# Computed birefringence and elastic constant C11 for a set of crystals of four elements

Calculated values of birefringence and elastic constant C11 are given for 8 crystals of four elements. All calculations were carried out in Quantum ESPRESSO at the PBEsol level.

```
crystal             birefringence, extraordinary less ordinary index  C11 (GPa)
Ba2ZrSnO6 (P4/mmm)                                            0.0068     290.04
MgZrInIr (F-43m)                                              0.0000     168.98
Cs2RbInF6 (Fm-3m)                                             0.0000      71.66
Na3CaBiSe4 (P-43m)                                            0.0000      46.26
ScAlGa2N4 (P-42m)                                            −0.0219     238.26
YAl2InN4 (I-4)                                               −0.0601     223.74
Ba2ZrTiO6 (P4mm)                                             −0.0883     305.31
BaYSe2F (P4/mmm)                                             −0.3945     128.48
```

For the crystals listed here, the elastic constant C11 and the birefringence appear to be unrelated. The elastic constants C11 range from 46.26 GPa for Na3CaBiSe4 to 305.31 GPa for Ba2ZrTiO6.